This file holds minimum direct gaps for 7 crystals that contain molybdenum. The values come from PBEsol calculations run in SIESTA 5.4.2. Structure relaxation was done with r2SCAN prior to the calculations listed here. Mean atomic mass comes from the chemical formula, not from the calculations.

```
crystal    structure  mean atomic mass (u)  minimum direct gap (eV)
LiGaMo2O8        P-1                  33.0                     3.52
Zn6WMoN8          Pm                  49.0                     2.57
CrMoO6          Amm2                  30.5                     2.12
Ba2MgMoO6      Fm-3m                  49.1                     2.11
MgMoN2      P6_3/mmc                  37.1                     1.61
Hf2WMoO10         Pm                  56.9                     1.22
W3MoO12           Cm                  52.5                     1.04
```

The largest minimum direct gap belongs to LiGaMo2O8 (3.52 eV). The smallest minimum direct gap belongs to W3MoO12 (1.04 eV). Crystals with a larger minimum direct gap mostly have a lower mean atomic mass. There are exceptions. LiGaMo2O8 is an exception. Its minimum direct gap is larger than that of CrMoO6 (3.52 eV against 2.12 eV). Yet its mean atomic mass is higher: 33.0 u against 30.5 u. Of the crystals listed, 3 contain tungsten. On average their minimum direct gap is 1.61 eV. The other crystals average 2.34 eV. Compare CrMoO6 (minimum direct gap 2.12 eV, mean atomic mass 30.5 u) with Ba2MgMoO6 (minimum direct gap 2.11 eV, mean atomic mass 49.1 u). The minimum direct gap is close, the mean atomic mass is clearly different.